Table of lattice parameter a, minimum direct gap and minimum optical phonon frequency for crystals of space group P-4m2

The table lists the lattice parameter a, minimum direct gap and minimum optical phonon frequency of 12 crystals of space group P-4m2, all calculated with PBE+D3(BJ) in VASP.

\begin{tabular}{lrrr}
\hline
crystal & a (Å) & minimum direct gap (eV) & min. optical phonon at Γ (cm⁻¹) \\
\hline
LiAlI4 & 4.49 & 0.170 & 17.1 \\
Cd2SeS & 4.24 & 0.782 & 44.3 \\
GaAlP2 & 3.86 & 1.680 & 116.9 \\
GaAlSb2 & 4.35 & 0.543 & 54.8 \\
Al2SbAs & 4.18 & 0.707 & 73.5 \\
GaAlAs2 & 4.02 & 1.069 & 82.6 \\
MgCl2 & 3.85 & 5.021 & 86.8 \\
ZnHgI4 & 4.25 & 1.542 & 13.4 \\
GaAlN2 & 3.15 & 2.808 & 250.6 \\
GaInP2 & 4.00 & 0.954 & 76.8 \\
CdHgI4 & 4.40 & 1.454 & 16.7 \\
CuAgCl2 & 4.45 & 0.817 & -49.2 \\
\hline
\end{tabular}

- Sorting the table by minimum optical phonon frequency shows the lattice parameter a decreasing for the most part.
- The tendency fails for LiAlI4 relative to ZnHgI4: the minimum optical phonon frequency is higher for LiAlI4 (17.1 cm⁻¹, as against 13.4 cm⁻¹), whereas the lattice parameter a is larger (4.49 Å, as against 4.25 Å).
- The 5 crystals that contain gallium have a mean minimum optical phonon frequency of 116.3 cm⁻¹, the remainder one of 28.9 cm⁻¹.

By convention, imaginary phonon frequencies are entered in the table as negative numbers, and their presence shows that the structure is not stable as modelled.